**Table of maximum zone-centre phonon frequency without LO shift, effective hole mass and minimum optical phonon frequency for crystals that contain sulfur**

Here we collect 11 crystals that contain sulfur. For each, the maximum zone-centre phonon frequency without LO shift, effective hole mass and minimum optical phonon frequency were calculated with optB88-vdW, using SIESTA.

| crystal | structure | max. phonon at Γ, no LO shift (cm⁻¹) | hole mass (mₑ) | min. optical phonon at Γ (cm⁻¹) |
|---|---|---|---|---|
| PtSnS4 | P2/m | 323.0 | 0.4 | 99.4 |
| PtSnS4 | C2/m | 318.4 | 0.6 | 93.5 |
| Li3PS4 | I-42m | 507.5 | 1.3 | 93.1 |
| Al2SeS | R3m | 470.4 | 0.5 | 73.4 |
| GaInS2 | R3m | 314.8 | 0.2 | 51.2 |
| Cd3Se2S | I-4m2 | 255.2 | 0.2 | 37.6 |
| Ge2SeS | Pmn2_1 | 286.9 | 0.4 | 28.2 |
| GaInS2 | P-6m2 | 332.1 | 0.3 | 27.7 |
| Zn6Te2Se3S | P3m1 | 327.2 | 0.2 | 26.3 |
| AlAg2BS4 | I-4 | 597.8 | 0.9 | 22.9 |
| Ga3InSe2S2 | P3m1 | 317.4 | 0.2 | 16.4 |

The mean effective hole mass is 0.2 mₑ among the 3 crystals that contain indium and 0.6 mₑ among the rest. There is a general tendency for the maximum zone-centre phonon frequency without LO shift to be higher in crystals whose effective hole mass is larger. Compare Ge2SeS with Zn6Te2Se3S. Although the effective hole mass of Ge2SeS (0.4 mₑ) is larger than that of Zn6Te2Se3S (0.2 mₑ), the maximum zone-centre phonon frequency without LO shift of Ge2SeS (286.9 cm⁻¹) is lower than that of Zn6Te2Se3S (327.2 cm⁻¹).